Using SevenNet, we computed the estimated Vickers hardness and transverse speed of sound of 11 crystals that contain aluminium at the SevenNet-l3i5 level. The results are listed in the table. The mean atomic mass is determined by the composition and is therefore not an outcome of the calculations.

<table>
<tr><th>crystal</th><th>structure</th><th>mean atomic mass (u)</th><th>estimated Vickers hardness (GPa)</th><th>transverse speed of sound (km/s)</th></tr>
<tr><td>Al5GaN6</td><td>P31m</td><td>24</td><td>16.8</td><td>5.49</td></tr>
<tr><td>GaAlN2</td><td>P3m1</td><td>31</td><td>15.6</td><td>4.72</td></tr>
<tr><td>Al4GaInN6</td><td>Cm</td><td>31</td><td>14.2</td><td>4.58</td></tr>
<tr><td>AlGa4InN6</td><td>P3m1</td><td>42</td><td>12.6</td><td>3.83</td></tr>
<tr><td>Al3As2P</td><td>I-4m2</td><td>44</td><td>5.2</td><td>3.27</td></tr>
<tr><td>AlGa3In2P6</td><td>P3m1</td><td>54</td><td>5.4</td><td>2.99</td></tr>
<tr><td>Al2Ga4As3P3</td><td>P3m1</td><td>54</td><td>5.0</td><td>2.87</td></tr>
<tr><td>AlBAs2</td><td>R3m</td><td>47</td><td>5.0</td><td>2.84</td></tr>
<tr><td>Al3SbAs2</td><td>P3m1</td><td>59</td><td>4.0</td><td>2.66</td></tr>
<tr><td>Al2SbAs</td><td>P-4m2</td><td>63</td><td>3.4</td><td>2.44</td></tr>
<tr><td>AlIn2SbAs2</td><td>Imm2</td><td>88</td><td>3.1</td><td>2.04</td></tr>
</table>

The estimated Vickers hardness and the transverse speed of sound are positively correlated: where the estimated Vickers hardness is higher, the transverse speed of sound is usually higher too. For AlGa3In2P6 and Al3As2P the trend is reversed: AlGa3In2P6 has the higher estimated Vickers hardness of the two (5.4 GPa against 5.2 GPa), while its transverse speed of sound is lower (2.99 km/s against 3.27 km/s).